Below are 6 crystals that contain hydrogen. Their band gaps come from r2SCAN calculations carried out in GPAW. Each crystal structure had been relaxed with rev-vdW-DF2 beforehand. The mean atomic mass needs no calculation beyond the formula itself.

| crystal | structure | band gap (eV) | mean atomic mass (u) |
|---|---|---|---|
| SnPbH8 | Amm2 | 0.0 | 33.4 |
| CaInH2N | P-6m2 | 0.8 | 34.2 |
| CdH2O2 | P-3m1 | 2.2 | 29.3 |
| Sn2H2O | C2/m | 0.6 | 51.1 |
| CuBiH4 | Cmmm | 0.0 | 46.1 |
| GePbH8 | Amm2 | 0.0 | 28.8 |

Knowing the band gap of a crystal in this table says little about its mean atomic mass.